Here we compare 8 crystals of space group P4/mbm that contain tin. For each, the table gives the net spin moment per atom, lattice parameter c and formation energy. These were calculated with PBE+U, using VASP 6.6.1.

```
crystal   net moment per atom (μB)  c (Å)  formation energy (eV/atom)
Gd2Pd2Sn                      2.92  3.755                       -0.87
Gd2Au2Sn                      2.91  3.799                       -0.81
Eu2Pt2Sn                      2.83  4.447                       -0.78
Eu2Pd2Sn                      2.85  4.298                       -0.66
Gd2Si2Sn                      0.00  4.242                       -0.64
Eu2Ni2Sn                      2.83  4.449                       -0.25
GdNi9Sn2                      0.57  4.887                       -0.23
EuNi9Sn2                      0.49  4.925                       -0.15
```

A larger lattice parameter c usually means a higher formation energy in this table. The link is a tendency, not an exact one. One exception is Eu2Pt2Sn against Gd2Si2Sn. Eu2Pt2Sn has the larger lattice parameter c (4.447 Å against 4.242 Å). Yet its formation energy is lower: -0.78 eV/atom against -0.64 eV/atom. The range of the lattice parameter c runs from 3.755 Å for Gd2Pd2Sn to 4.925 Å for EuNi9Sn2.